# Calculated density and lattice parameter c of crystals of space group P6_3/mcm

For 9 crystals of space group P6_3/mcm, the density and lattice parameter c were calculated with PBE+D3(BJ), using GPAW. The results are collected in the following table.

| crystal | density (g/cm³) | c (Å) |
|---|---|---|
| Ba3B | 3.8 | 7.19 |
| MoBr3 | 5.0 | 5.96 |
| Ba3Ge | 3.8 | 7.56 |
| Ba3Si | 3.4 | 7.53 |
| TiBr3 | 4.4 | 5.90 |
| HfCl3 | 4.7 | 5.93 |
| RuBr3 | 5.5 | 5.84 |
| ZrCl3 | 3.2 | 6.00 |
| Ba3C | 3.9 | 7.26 |

Crystals with a higher density tended to have a smaller lattice parameter c. An exception was found in Ba3Ge and ZrCl3. Although the density was higher for Ba3Ge (3.8 g/cm³) than for ZrCl3 (3.2 g/cm³), the lattice parameter c of Ba3Ge was larger: 7.56 Å against 6.00 Å. A further exception was MoBr3. Its density (5.0 g/cm³) was higher than that of TiBr3 (4.4 g/cm³), yet its lattice parameter c (5.96 Å) was larger than the 5.90 Å found for TiBr3. The mean density was 5.0 g/cm³ for the 3 crystals that contain bromine and 3.8 g/cm³ for the others. The density ranged from 3.2 g/cm³ for ZrCl3 to 5.5 g/cm³ for RuBr3. The series Ba3C 3.9 g/cm³, Ba3Si 3.4 g/cm³, Ba3Ge 3.8 g/cm³, in which one element moved down its group, showed no steady trend in the density.